**Computed outward shift of the neighbours, maximum shift of a host atom and density of states near the Fermi level across point defects in crystals that contain palladium**

For this exercise we computed the outward shift of the neighbours, maximum shift of a host atom and density of states near the Fermi level of 14 point defects in crystals that contain palladium with r2SCAN, using the unnamed code, and collected the results in the following table.

| crystal | crystal structure | defect | mean outward shift of neighbours (Å) | max. shift of a host atom (Å) | DOS within 0.4 eV of the Fermi level (states/eV per atom) |
|---|---|---|---|---|---|
| HfPdBi | I4mm | Hf-on-Bi antisite, cell of 27 atoms | -0.09 | 0.234 | 0.56 |
| LuInPd | P-62m | Pd vacancy (next to 6 In and 3 Lu), cell of 26 atoms | -0.09 | 0.313 | 0.53 |
| Pd9Sn2Bi | P4/mmm | Sn-on-Pd antisite (site 3 of 4), cell of 24 atoms | -0.01 | 0.028 | 0.51 |
| PdPtGe | Pm | Pt-on-Pd antisite (site 3 of 3), cell of 27 atoms | -0.01 | 0.046 | 0.21 |
| PdPt | P4/mmm | Pd vacancy, cell of 31 atoms | -0.06 | 0.100 | 1.40 |
| FeNi4Pd2Pt | P4mm | Ni vacancy (next to 4 Ni, 4 Pd and 4 Pt), cell of 31 atoms | 0.00 | 0.048 | 0.87 |
| Ni3PdSi4 | Pm | Si vacancy (site 2 of 4), cell of 31 atoms | -0.01 | 0.197 | 0.27 |
| MnPd2 | Pnma | Mn-on-Pd antisite (site 1 of 2), cell of 24 atoms | 0.00 | 0.125 | 0.37 |
| Cu3Au4PdSn4 | C2/m | Sn-on-Cu antisite (site 1 of 3), cell of 36 atoms | 0.11 | 0.195 | 0.31 |
| Ni2Pd2Si3Ge | Pm | Si vacancy (site 3 of 3), cell of 31 atoms | 0.02 | 0.213 | 0.26 |
| CoPdO2 | R-3m | O vacancy, cell of 27 atoms | -0.10 | 0.228 | 0.22 |
| LaPd2Ge2 | I4/mmm | La-on-Pd antisite, cell of 25 atoms | 0.30 | 0.314 | 0.43 |
| CoNi9Pd2 | P4/mmm | Pd-on-Ni antisite (site 2 of 4), cell of 48 atoms | 0.05 | 0.065 | 1.10 |
| Ga5Pd | I4/mcm | Ga vacancy (10-fold site), cell of 47 atoms | -0.13 | 0.176 | 0.27 |

A plot of the density of states near the Fermi level against the outward shift of the neighbours would show the points scattered without a clear trend. Of all the crystals here, the La-on-Pd antisite in LaPd2Ge2 has the largest outward shift of the neighbours (0.30 Å), while the Ga vacancy in Ga5Pd has the smallest (-0.13 Å).